This covers 14 point defects in crystals that contain molybdenum. The change in volume per atom and distance to the site's neighbours in the table were all obtained from MACE-MPA-0+D3(BJ) calculations in MACE 0.3.16.

| crystal | crystal structure | defect | change in volume (%) | mean distance to neighbours (Å) |
|---|---|---|---|---|
| W3MoTe2Se6 | Pmm2 | I-doped, cell of 24 atoms | 0.84 | 2.7617 |
| WMoTe2Se2 | P3m1 | Nb-doped, cell of 24 atoms | 0.71 | 2.6777 |
| Mo4Se7S | P3m1 | 8.33% Nb | 0.32 | 2.5697 |
| MoSi2 | P6_222 | 16.7% P | -0.82 | 2.5901 |
| Mo4Te2Se3S3 | P3m1 | 25% Sb | 4.27 | 2.6235 |
| MoTeSe | P-6m2 | P-doped, cell of 24 atoms | -0.89 | 2.4194 |
| W2Mo2SeS7 | P3m1 | Sb-doped, cell of 48 atoms | 0.67 | 2.7468 |
| W3MoTe4Se4 | P3m1 | P-doped, cell of 36 atoms | -0.29 | 2.4105 |
| MoSe2 | P6_3/mmc | Ru-doped, cell of 24 atoms | 0.56 | 2.4913 |
| MoTeS | R3m | 8.33% As | 0.13 | 2.5472 |
| Mo2TeSe2S | P3m1 | Sb-doped, cell of 36 atoms | -0.62 | 2.7655 |
| Mo4TeSe5S2 | P3m1 | Cl-doped, cell of 36 atoms | 0.85 | 2.5366 |
| W3MoSe7S | P3m1 | Sb-doped, cell of 48 atoms | 0.25 | 2.7378 |
| WMoS4 | Pmmn | 12.5% Al | 0.28 | 2.3753 |

The largest change in volume per atom here belongs to Mo4Te2Se3S3 with 25% Sb, at 4.27 %. The smallest change in volume per atom belongs to P-doped MoTeSe, at -0.89 %. In this set, knowing the change in volume per atom doesn't tell you much about the distance to the site's neighbours.